**Table of volume per atom and density for crystals of space group I-4m2**

The volume per atom and density reported here for 8 crystals of space group I-4m2 are calculated values. I obtained them with LDA+U, as implemented in SIESTA, and list them in the table. The mean atomic mass follows from the formula and does not depend on the calculations.

| crystal | volume per atom (Å³) | mean atomic mass (u) | density (g/cm³) |
|---|---|---|---|
| NbVBi2O8 | 14.851 | 57.5 | 6.428 |
| Sn2CO2 | 14.066 | 56.3 | 6.645 |
| BaSrCu4O4 | 14.623 | 54.3 | 6.167 |
| HfTiO4 | 12.419 | 48.4 | 6.470 |
| Li2TiPbO4 | 12.239 | 41.6 | 5.646 |
| Zr2TiSnO8 | 12.533 | 39.8 | 5.267 |
| Ti2CO2 | 12.125 | 27.9 | 3.828 |
| Si2CO2 | 10.170 | 20.0 | 3.271 |

In this set, the density is highest for Sn2CO2 and lowest for Si2CO2, at 6.645 g/cm³ and 3.271 g/cm³ respectively. Crystals with a higher mean atomic mass tend to have a higher density as well, although the trend is not strict. An exception is NbVBi2O8: its mean atomic mass of 57.5 u is higher than that of Sn2CO2 (56.3 u), but its density is lower, 6.428 g/cm³ compared with 6.645 g/cm³. Despite its heavier atoms, NbVBi2O8 has the lower density, because its atoms take up more room than those of Sn2CO2 (14.851 Å³ against 14.066 Å³ per atom). Splitting the table, the 3 crystals that contain carbon average 4.581 g/cm³ in density, while the others average 5.996 g/cm³.